The electron affinity, minimum direct gap and mean nearest-neighbour distance of sheets that contain selenium

This table collects calculated values of electron affinity, minimum direct gap and mean nearest-neighbour distance for 11 sheets that contain selenium. The calculations used LDA as implemented in SIESTA 5.4.2.

| crystal | form | electron affinity (eV) | minimum direct gap (eV) | mean nearest-neighbour distance (Å) |
|---|---|---|---|---|
| PbSe | 3 layers | 3.7 | 0.897 | 2.8270 |
| TiSnSe4 | single layer | 5.6 | 0.353 | 2.5797 |
| GaSe | 3 layers | 4.2 | 1.315 | 2.4410 |
| Sb4Te5Se | single layer | 4.5 | 0.877 | 2.9914 |
| GaIn2Se3 | 2 layers | 4.5 | 1.233 | 2.5104 |
| InSe | single layer | 4.4 | 1.817 | 2.6363 |
| Tl2Se | single layer | 3.5 | 1.484 | 2.9749 |
| PtSe2 | parallel, Se over a deeper Se | 4.9 | 0.831 | 2.5152 |
| MoSe2 | turned 180°, Se over a hollow | 4.3 | 1.576 | 2.5275 |
| As2Se3 | 3 layers | 5.1 | 0.320 | 2.6730 |
| W2MoSe6 | single layer | 3.9 | 1.629 | 2.5317 |

The electron affinity ranges from 3.5 eV for Tl2Se to 5.6 eV for TiSnSe4. Crystals with a larger minimum direct gap tend to have a smaller electron affinity. InSe and PbSe form an exception. The minimum direct gap of InSe (1.817 eV) is larger than that of PbSe (0.897 eV). Even so, the electron affinity of InSe (4.4 eV) is larger than that of PbSe (3.7 eV).